Effective hole mass and density across crystals that contain selenium

I ran PBE+D3(BJ) calculations in VASP for 9 crystals that contain selenium. The table gives their effective hole mass and density. Mean atomic mass needs no calculation here. The formula alone gives it.

<table>
<tr><th>crystal</th><th>mean atomic mass (u)</th><th>hole mass (mₑ)</th><th>density (g/cm³)</th></tr>
<tr><td>WMoTeSe3 (Pmn2_1)</td><td>107.38</td><td>1.1</td><td>8.52</td></tr>
<tr><td>MoTeSe (Cm)</td><td>100.84</td><td>1.5</td><td>7.61</td></tr>
<tr><td>CdSbSe3 (C2/m)</td><td>94.22</td><td>0.3</td><td>5.75</td></tr>
<tr><td>Mo2TeSe3 (P-3m1)</td><td>92.74</td><td>1.0</td><td>7.41</td></tr>
<tr><td>Sb8Te3Se2S7 (Pm)</td><td>86.96</td><td>0.8</td><td>5.54</td></tr>
<tr><td>Zr2Hf2Se3S5 (Cm)</td><td>78.05</td><td>0.3</td><td>5.70</td></tr>
<tr><td>SnSeS (P2_1/m)</td><td>76.58</td><td>0.5</td><td>5.28</td></tr>
<tr><td>Mg8Se3S5 (P3m1)</td><td>36.98</td><td>0.8</td><td>2.61</td></tr>
<tr><td>SeS11 (C2)</td><td>35.97</td><td>0.8</td><td>2.50</td></tr>
</table>

Crystals with a higher density mostly have a higher mean atomic mass as well. It is a tendency, not a strict rule. Mo2TeSe3 and CdSbSe3 go against this. Mo2TeSe3 has the higher density, 7.41 g/cm³ against 5.75 g/cm³. Yet its mean atomic mass is lower, 92.74 u against 94.22 u. CdSbSe3 has the heavier atoms, yet it is the less dense of the two. Its atoms take up more room. The volume per atom is 27.2 Å³ for CdSbSe3 and 20.8 Å³ for Mo2TeSe3. Density is mean atomic mass over volume per atom, so the larger volume decides it. Averaged over the 3 crystals that contain molybdenum, the density is 7.85 g/cm³. For the rest it is 4.56 g/cm³. The density ranges from 2.50 g/cm³ for SeS11 to 8.52 g/cm³ for WMoTeSe3.